Computed volume per atom and density for a set of crystals that contain tantalum

We start with 9 crystals that contain tantalum. Their volume per atom and density were calculated with PBE in the unnamed plane-wave code, and the table shows the results.

| crystal | structure | volume per atom (Å³) | density (g/cm³) |
|---|---|---|---|
| Ta3Au | Pm-3n | 17.975 | 17.1 |
| Ta5Ge3 | I4/mcm | 16.800 | 13.9 |
| ScTa2NbRe2 | Cm | 18.169 | 13.3 |
| Ta3Mn3Sb2 | Pmm2 | 16.669 | 11.8 |
| TaNb2N3 | Amm2 | 10.941 | 10.3 |
| TaSi2 | Fddd | 14.779 | 8.9 |
| TaAg2AsO6 | R-3 | 11.317 | 8.3 |
| YTiTa2O8 | C2 | 11.669 | 7.4 |
| SrLi2Ta2O7 | I4/mmm | 12.176 | 6.5 |

Of all the crystals in the table, Ta3Au has the highest density, at 17.1 g/cm³, and SrLi2Ta2O7 the lowest density, at 6.5 g/cm³. A larger volume per atom and a higher density tend to go together in these crystals, even if not every crystal fits the pattern. One exception is worth pointing out: SrLi2Ta2O7 has a larger volume per atom than TaNb2N3 (12.176 Å³ against 10.941 Å³), but its density is lower, 6.5 g/cm³ compared with 10.3 g/cm³. Every density in this report comes from the mean atomic mass divided by the volume per atom. With the mass in u and the volume in Å³, the factor 1.6605 turns this into g/cm³. The 3 crystals that contain oxygen have a mean density of 7.4 g/cm³, while the rest average 12.6 g/cm³.

With PBE, we expect volumes a little larger than measured and, for the same reason, densities a little too low.